### Computed densities of states near the Fermi level for crystals of space group P4/mmm

For this numerical experiment the densities of states near the Fermi level of 6 crystals of space group P4/mmm were calculated with optB88-vdW, using CP2K, and the results are collected in the following table. Before these calculations, the crystal structures had been relaxed with PBE. No calculation was needed for the mean atomic mass, which is obtained directly from the chemical formula.

| crystal | DOS within 0.2 eV of the Fermi level (states/eV per atom) | mean atomic mass (u) |
|---|---|---|
| LiCuH2 | 0.1 | 18.1 |
| ZnNiCu2 | 0.3 | 62.8 |
| TiTaC2 | 0.3 | 63.2 |
| HfNbPb2O6 | 0.4 | 78.2 |
| Hf2CuPt | 0.8 | 153.9 |
| Pt3Ir | 1.7 | 194.4 |

At the upper end of the density of states near the Fermi level values stands Pt3Ir with 1.7 states/eV per atom, and at the lower end stands LiCuH2 with 0.1 states/eV per atom. The mean atomic mass and the density of states near the Fermi level broadly rise together: crystals whose mean atomic mass is higher usually also have a higher density of states near the Fermi level.